Table of maximum atomic spin moment and band gap for crystals that contain fluorine

For this part of the report, 12 crystals that contain fluorine were calculated with revPBE in GPAW 26.7.0, and their maximum atomic spin moment and band gap are given in the table. Before these calculations, all structures had been relaxed with PBEsol.

| crystal | max. spin moment of an atom (μB) | band gap (eV) |
|---|---|---|
| Cu2F3 (R-3c) | 0.42 | 0.0 |
| LiCu2F5 (Cmcm) | 0.71 | 0.0 |
| Na2CuF4 (P2_1/c) | 0.72 | 1.1 |
| ZnCu3F8 (Cmmm) | 0.75 | 0.0 |
| TiF2 (fluorite) | 1.51 | 0.6 |
| LiVF4 (I4_1md) | 1.84 | 0.0 |
| Cs2MnF6 (Fm-3m) | 2.70 | 2.7 |
| Cs2MnH3F3 (Fmm2) | 2.77 | 1.8 |
| Cs2MnHF5 (I4mm) | 2.80 | 2.8 |
| Cs2MnH5F (I4mm) | 2.88 | 2.0 |
| MnNiF4 (Cmmm) | 4.37 | 0.7 |
| MnF2 (rutile) | 4.44 | 2.3 |

I found that a larger band gap usually went together with a larger maximum atomic spin moment. The trend was broken by Cs2MnF6 and MnNiF4: although the band gap of Cs2MnF6 (2.7 eV) was larger than that of MnNiF4 (0.7 eV), its maximum atomic spin moment (2.70 μB) was smaller than that of MnNiF4 (4.37 μB).

As a rule, revPBE gives band gaps that are smaller than those measured.